## Table of elastic constant C44, Young's modulus and elastic constant C33 for crystals of space group I-4

The table lists the elastic constant C44, Young's modulus and elastic constant C33 of 10 crystals of space group I-4, as calculated with PET-MAD-S 1.6 in UPET.

| crystal | C44 (GPa) | Young's modulus (GPa) | C33 (GPa) |
|---|---|---|---|
| Ca2WMoO8 | 35 | 101.2 | 130.35 |
| TaZn2BAs4 | 37 | 78.6 | 123.05 |
| Al4GaP5 | 63 | 119.7 | 122.78 |
| Sr2WMoO8 | 33 | 86.8 | 105.16 |
| ZnCdPb2As4 | 32 | 61.0 | 73.09 |
| Ag2HgGeS4 | 19 | 37.3 | 62.11 |
| LiAl2AgTe4 | 22 | 42.4 | 49.33 |
| Hg5Te4Se | 19 | 31.8 | 47.07 |
| CsLiTeO4 | 7 | 31.0 | 39.12 |
| ZnCdCl4 | 7 | 8.1 | 14.93 |

Where the elastic constant C44 is higher, the Young's modulus is usually higher too. TaZn2BAs4 does not follow this tendency. Compared with Ca2WMoO8, it has the higher elastic constant C44 (37 GPa against 35 GPa), but the lower Young's modulus (78.6 GPa against 101.2 GPa). The highest Young's modulus in the table is found for Al4GaP5 (119.7 GPa), the lowest for ZnCdCl4 (8.1 GPa). Averaged over the 3 crystals that contain tellurium, the Young's modulus is 35.1 GPa. Over the other crystals it is 70.4 GPa.